## Table of surface energy and mean nearest-neighbour distance for films that contain hafnium

The table below lists the surface energy and mean nearest-neighbour distance of 11 films that contain hafnium, all calculated with PET-OMat-S in UPET.

```
crystal,crystal structure,film,surface energy (J/m²),mean nearest-neighbour distance (Å)
SrHf5(110),P2/m,8.3 Å,1.039,2.9715
HfTiGe2(010),Amm2,3.8 Å,1.585,2.6708
Hf4CN(010),Cmmm,11.4 Å,1.757,2.2250
HfTi3(100),Imm2,6.0 Å,1.781,2.8129
HfAl(110),Cmcm,6.2 Å,1.933,2.7280
Hf2NbN3(10-10),P-3m1,11.0 Å,2.132,2.1443
HfTiN(100),Pmn2_1,4.7 Å,2.262,2.0194
HfSi(100),Pnma,13.7 Å,2.288,2.5762
HfTiVN3(11-20),P3m1,4.6 Å,2.456,2.0151
HfMoC(11-20),P3m1,7.8 Å,2.568,2.0989
HfWC(11-20),P3m1,4.6 Å,2.729,2.0875
```

Looking at the mean nearest-neighbour distance, the values span from 2.0151 Å for HfTiVN3(11-20) to 2.9715 Å for SrHf5(110). The surface energy and the mean nearest-neighbour distance broadly move in opposite directions here, with a higher surface energy typically paired with a smaller mean nearest-neighbour distance. One exception to this is HfTi3(100), which has a higher surface energy than HfTiGe2(010) (1.781 J/m² against 1.585 J/m²), yet its mean nearest-neighbour distance of 2.8129 Å is larger than the 2.6708 Å of HfTiGe2(010). Likewise, HfAl(110) has a higher surface energy than Hf4CN(010), with 1.933 J/m² against 1.757 J/m², and still its mean nearest-neighbour distance of 2.7280 Å is larger than the 2.2250 Å found for Hf4CN(010). HfTiN(100) and HfSi(100) match closely in surface energy (2.262 J/m² versus 2.288 J/m²) but are well apart in mean nearest-neighbour distance, where HfTiN(100) has 2.0194 Å and HfSi(100) has 2.5762 Å.